**Density of states near the Fermi level and work function of films with (001) faces**

This section looks at 16 films with (001) faces. For each of them, the density of states near the Fermi level and work function were calculated with PBEsol, using Quantum ESPRESSO. Before these calculations, the crystal structures were relaxed with PBE, which is another method.

| crystal | crystal structure | film | DOS within 0.2 eV of the Fermi level (states/eV per atom) | work function (eV) |
|---|---|---|---|---|
| Ta(001) | bcc | 6.6 Å | 1.277 | 3.937 |
| RhO2(001) | rutile | 7.8 Å | 0.897 | 5.520 |
| TiSiGe(001) | C2/c | 8.7 Å | 0.783 | 3.908 |
| NiGe(001) | Pnma | 8.8 Å | 0.507 | 4.570 |
| ZrTi4N5(001) | I4/m | 8.7 Å | 0.474 | 2.764 |
| VB(001) | – | 9 Å, V at the surface | 0.464 | 4.060 |
| NbC(001) | rock salt | 6.7 Å | 0.406 | 3.603 |
| Ni4Si3Ge(001) | – | 11 Å, Ge at the surface | 0.402 | 4.563 |
| NiSi(001) | Pnma | 11.3 Å | 0.402 | 4.545 |
| TiN(001) | rock salt | 6.4 Å | 0.399 | 2.988 |
| PdSi(001) | Pnma | 15.4 Å | 0.385 | 4.698 |
| MnO(001) | rock salt | 13.3 Å | 0.382 | 3.223 |
| Cu(001) | fcc | 7.3 Å | 0.324 | 4.620 |
| ZrN(001) | rock salt | 13.8 Å | 0.304 | 2.393 |
| TaB(001) | rock salt | 18.4 Å | 0.190 | 4.913 |
| TiC(001) | rock salt | 13.0 Å | 0.147 | 4.633 |

For this set of crystals, the work function does not follow the density of states near the Fermi level in any obvious way. Among these crystals, the work function is largest for RhO2(001) (5.520 eV) and smallest for ZrN(001) (2.393 eV).